Below are 11 crystals that contain caesium. For each one the formation energy, density and elastic constant C44 were calculated with SevenNet-0, using SevenNet.

```json
[
  {"crystal": "CsRb3I2Br2", "structure": "I4/mmm", "formation energy (eV/atom)": -1.7395, "density (g/cm³)": 3.31, "C44 (GPa)": 0.7},
  {"crystal": "CsAuC2N2", "structure": "R-3", "formation energy (eV/atom)": -0.1822, "density (g/cm³)": 3.36, "C44 (GPa)": 3.3},
  {"crystal": "Cs2Sn2BrCl5", "structure": "I4/mmm", "formation energy (eV/atom)": -1.5045, "density (g/cm³)": 3.44, "C44 (GPa)": 3.4},
  {"crystal": "CsTlBr3", "structure": "cubic perovskite", "formation energy (eV/atom)": -1.2445, "density (g/cm³)": 4.72, "C44 (GPa)": 4.7},
  {"crystal": "CsCdI3", "structure": "cubic perovskite", "formation energy (eV/atom)": -1.0874, "density (g/cm³)": 4.72, "C44 (GPa)": 7.2},
  {"crystal": "Cs2ClF", "structure": "R-3m", "formation energy (eV/atom)": -2.3010, "density (g/cm³)": 3.74, "C44 (GPa)": 8.3},
  {"crystal": "CsKGeH6O6", "structure": "R3", "formation energy (eV/atom)": -1.3629, "density (g/cm³)": 3.34, "C44 (GPa)": 10.3},
  {"crystal": "CsKPbH6O6", "structure": "R3", "formation energy (eV/atom)": -1.2042, "density (g/cm³)": 4.23, "C44 (GPa)": 11.3},
  {"crystal": "CsTlPb2F6", "structure": "R3", "formation energy (eV/atom)": -2.3031, "density (g/cm³)": 6.37, "C44 (GPa)": 13.1},
  {"crystal": "CsNbSe3", "structure": "cubic perovskite", "formation energy (eV/atom)": -0.7556, "density (g/cm³)": 5.42, "C44 (GPa)": 17.7},
  {"crystal": "CsCdF3", "structure": "cubic perovskite", "formation energy (eV/atom)": -2.4366, "density (g/cm³)": 5.27, "C44 (GPa)": 20.1}
]
```

Of all the crystals, CsCdF3 has the highest elastic constant C44. It is 20.1 GPa. At the other end stands CsRb3I2Br2, with 0.7 GPa. Crystals with a higher density mostly have a higher elastic constant C44 as well.

Compare CsTlBr3 and CsKGeH6O6. The density is higher for CsTlBr3, 4.72 g/cm³ against 3.34 g/cm³. Still, the elastic constant C44 of CsTlBr3 is lower, 4.7 GPa against 10.3 GPa. CsTlPb2F6 and CsCdF3 give a second exception. CsTlPb2F6 has the higher density, 6.37 g/cm³ against 5.27 g/cm³. Yet its elastic constant C44 is lower, at 13.1 GPa against 20.1 GPa for CsCdF3.